# Crystals that contain strontium, computed maximum atomic spin moment, degree of spin polarisation near the Fermi level and density of states near the Fermi level

For 12 crystals that contain strontium, maximum atomic spin moment, degree of spin polarisation near the Fermi level and density of states near the Fermi level were calculated with LAK, using VASP. The results are tabulated below. Geometry came from a prior PBEsol relaxation.

| crystal | max. spin moment of an atom (μB) | degree of spin polarisation (%) | DOS within 0.2 eV of the Fermi level (states/eV per atom) |
|---|---|---|---|
| Sr2Ir2O5 (P4/mmm) | 0.96 | 77.5 | 0.294 |
| BaSrRu2O6 (Imm2) | 1.37 | 95.9 | 0.228 |
| SrCaRu2O6 (I-42m) | 1.40 | 99.4 | 0.260 |
| Sr2HfRuO6 (I4/m) | 1.43 | 100.0 | 0.277 |
| SrRuO3 (I4/mcm) | 1.44 | 90.4 | 0.238 |
| Sr2TiRuO6 (I4/m) | 1.49 | 100.0 | 0.216 |
| SrRuO3 (cubic perovskite) | 1.53 | 65.8 | 0.226 |
| SrLaTiFeO6 (F-43m) | 2.26 | 36.2 | 0.544 |
| Sr2CoCuO6 (P4/mmm) | 2.39 | 46.1 | 0.415 |
| SrCoO3 (cubic perovskite) | 2.53 | 59.7 | 0.485 |
| Sr2FeCoO6 (P4/mmm) | 3.27 | 39.2 | 0.282 |
| SrFeO2 (P4/mmm) | 3.44 | 63.2 | 0.267 |

Averaged over the 6 crystals that contain ruthenium, degree of spin polarisation near the Fermi level is 91.9 %. Over the remaining crystals it is 53.7 %. A higher degree of spin polarisation near the Fermi level generally goes with a lower density of states near the Fermi level, though not in every case. An exception: Sr2HfRuO6 has a higher degree of spin polarisation near the Fermi level than SrRuO3 (cubic perovskite) (100.0 %, 65.8 %), while its density of states near the Fermi level of 0.277 states/eV per atom is higher than the 0.226 states/eV per atom of SrRuO3 (cubic perovskite).